### Crystals of four elements: effective hole mass and effective electron mass

This table holds calculated effective hole mass and effective electron mass for 13 crystals of four elements. The method was AM05, run in VASP 6.6.1. The structures were relaxed beforehand with r2SCAN.

```
crystal	structure	hole mass (mₑ)	electron mass (mₑ)
ZrSi2GeO8	C2/m	1.5	0.94
KLiNb2O6	R3m	1.6	0.83
CaCdBi4O12	Pm	2.3	0.62
Al2GaB3N6	P3m1	0.7	0.57
ScAl2GaO6	Pmma	1.4	0.47
LiScAg2Cl6	Fm-3m	1.4	0.35
AlInBAs3	Cm	0.1	0.32
YSc4GaN6	Cm	0.6	0.24
AlCdNO	Pmc2_1	1.0	0.22
Al2Ga4P3N3	C222	0.5	0.16
MgZnCd2O4	Cmc2_1	0.5	0.15
Mg2ZnCd5O8	Cm	0.5	0.14
Ga5AsP3N	Imm2	0.2	0.08
```

CaCdBi4O12 has the largest effective hole mass in the table, at 2.3 mₑ. AlInBAs3 has the smallest effective hole mass, at 0.1 mₑ. Here effective hole mass and effective electron mass mostly rise together. A larger effective hole mass usually comes with a larger effective electron mass. Al2Ga4P3N3 is an exception. Its effective hole mass is larger than that of AlInBAs3 (0.5 mₑ against 0.1 mₑ). Yet its effective electron mass is smaller: 0.16 mₑ against 0.32 mₑ. For the 7 crystals that contain oxygen, the effective hole mass averages 1.3 mₑ. For all the others it averages 0.6 mₑ.